### Crystals of space group P4/mmm that contain copper: transverse speed of sound and elastic constant C12

The entries in the table are the transverse speed of sound and elastic constant C12 of 15 crystals of space group P4/mmm that contain copper, computed with MACE-MPA-0 in MACE 0.3.16.

```
crystal,transverse speed of sound (km/s),C12 (GPa)
CuPdIr4,1.94,248.3
AlCuPt6,2.07,183.2
CuIr,2.03,175.5
MnCo2Ni2CuPt2,2.64,158.4
AlCo6Cu,2.92,149.8
CuAgPt2,1.81,149.1
Al2CuRh3,3.31,139.6
InCuPt2,1.99,130.3
Ba2LaNbCu2O8,3.04,96.9
InNi2Cu,2.56,94.4
MnCuHg2,1.30,71.0
Cu5Ag,2.14,67.8
LiCuH2,3.32,62.4
NiCu,2.68,57.7
MnCd2Cu,1.95,56.6
```

The highest transverse speed of sound in the table belongs to LiCuH2 (3.32 km/s), the lowest to MnCuHg2 (1.30 km/s). Between the transverse speed of sound and the elastic constant C12 there is no clear relation in this table. Although the transverse speed of sound is almost equal for MnCo2Ni2CuPt2 (2.64 km/s) and NiCu (2.68 km/s), the elastic constant C12 differs markedly, 158.4 GPa against 57.7 GPa.